# Minimum direct gap, electron affinity and ionisation energy of films with (100) faces

For 7 films with (100) faces I calculated the minimum direct gap, electron affinity and ionisation energy with PBEsol+D3, using GPAW 26.7.0. The results are in the table. I used structures that had been relaxed beforehand with PBE.

```
crystal        crystal structure    film  minimum direct gap (eV)  electron affinity (eV)  ionisation energy (eV)
BaS2(100)                   Cmmm   4.3 Å                    1.727                    2.29                   3.986
Ga3Sb2P(100)               I-4m2   4.2 Å                    0.588                    4.19                   4.778
In3Sb2As(100)               Imm2   4.6 Å                    1.482                    3.62                   4.834
GaIn4As5(100)               Imm2   8.6 Å                    0.897                    3.98                   4.879
In3AsP2(100)               I-4m2   8.5 Å                    1.061                    3.99                   5.054
GaAlP2(100)                P-4m2  13.6 Å                    1.353                    4.56                   5.526
GaAlN2(100)               Pmn2_1   9.5 Å                    2.335                    3.59                   5.926
```

There was a general tendency for a larger minimum direct gap to go with a smaller electron affinity. GaAlP2(100) and GaIn4As5(100) did not fit this. The minimum direct gap of GaAlP2(100) was larger (1.353 eV against 0.897 eV), but its electron affinity was larger, 4.56 eV against 3.98 eV. The smallest minimum direct gap belonged to Ga3Sb2P(100) (0.588 eV) and the largest minimum direct gap to GaAlN2(100) (2.335 eV).